# Densities of states near the Fermi level for a set of crystals of three elements

The densities of states near the Fermi level of 17 crystals of three elements were obtained from PBEsol calculations run in SIESTA, and the results are tabulated here. The calculations used structures previously relaxed with r2SCAN. The mean atomic mass was obtained from the formula of each crystal, not from the calculations.

| crystal | structure | mean atomic mass (u) | DOS within 0.2 eV of the Fermi level (states/eV per atom) |
|---|---|---|---|
| Nb5Co4W | P4/mmm | 88.41 | 1.12 |
| TaRu6W | P4/mmm | 121.40 | 1.04 |
| NbCo6Mo | P-6m2 | 67.81 | 0.99 |
| TiNb2Ru3 | P4/mmm | 89.48 | 0.98 |
| NbV3N4 | P4/mmm | 37.72 | 0.78 |
| Ti3MoN2 | Imm2 | 44.59 | 0.71 |
| WMoS6 | P4/mmm | 59.02 | 0.62 |
| TaNi6W | P-6m2 | 89.62 | 0.62 |
| Zr2MoN3 | P-3m1 | 53.40 | 0.51 |
| Ti2MoN3 | P-3m1 | 38.95 | 0.51 |
| Ni3Cu3Sn2 | Pm | 75.52 | 0.50 |
| ZrNb3N4 | Pm-3m | 53.25 | 0.48 |
| AgAuPb3 | C2 | 185.29 | 0.43 |
| NiRuSi4 | R-3m | 45.35 | 0.35 |
| In4AsN3 | Pmm2 | 72.03 | 0.09 |
| Ga2PN | P3m1 | 46.11 | 0.08 |
| CaZn2Sb2 | P-3m1 | 82.87 | 0.02 |

The density of states near the Fermi level ranged from 0.02 states/eV per atom for CaZn2Sb2 to 1.12 states/eV per atom for Nb5Co4W. Within this table, no clear connection was found between the mean atomic mass of a crystal and its density of states near the Fermi level. Splitting the table into the 5 crystals that contain niobium and the rest gave mean densities of states near the Fermi level of 0.87 states/eV per atom and 0.46 states/eV per atom.